For 10 point defects in crystals that contain lithium, maximum gap near the Fermi level and maximum shift of a host atom were calculated with LDA using VASP. The results are listed below.

| crystal | crystal structure | defect | max. gap near the Fermi level (eV) | max. shift of a host atom (Å) |
|---|---|---|---|---|
| Li2TaNbO6 | R3 | Li-on-Nb antisite, cell of 40 atoms | 3.30 | 0.211 |
| NaLi3S2 | Fd-3m | O interstitial, cell of 25 atoms | 2.86 | 0.474 |
| Li2MnO3 | C2/m | Li vacancy (site 1 of 3), cell of 35 atoms | 1.27 | 0.074 |
| LiAlO2 | R-3m | O vacancy, cell of 27 atoms | 4.26 | 0.062 |
| LiZnP | half-Heusler | Li vacancy, cell of 23 atoms | 1.15 | 0.053 |
| LiAsO3 | R-3 | Li vacancy, cell of 39 atoms | 3.79 | 0.104 |
| Li6BrCl5 | P2/m | Li vacancy (site 4 of 4), cell of 23 atoms | 6.10 | 0.213 |
| LiNbO3 | R3c | Li-on-Nb antisite, cell of 40 atoms | 3.27 | 0.189 |
| Li2TaSbO6 | R3 | Sb vacancy, cell of 39 atoms | 2.31 | 0.596 |
| Li3ClO | Pm-3m | O vacancy, cell of 39 atoms | 2.94 | 0.060 |

Maximum gap near the Fermi level is largest for the Li vacancy in Li6BrCl5 (6.10 eV) and smallest for the Li vacancy in LiZnP (1.15 eV). Across these crystals, maximum shift of a host atom and maximum gap near the Fermi level vary without a clear connection.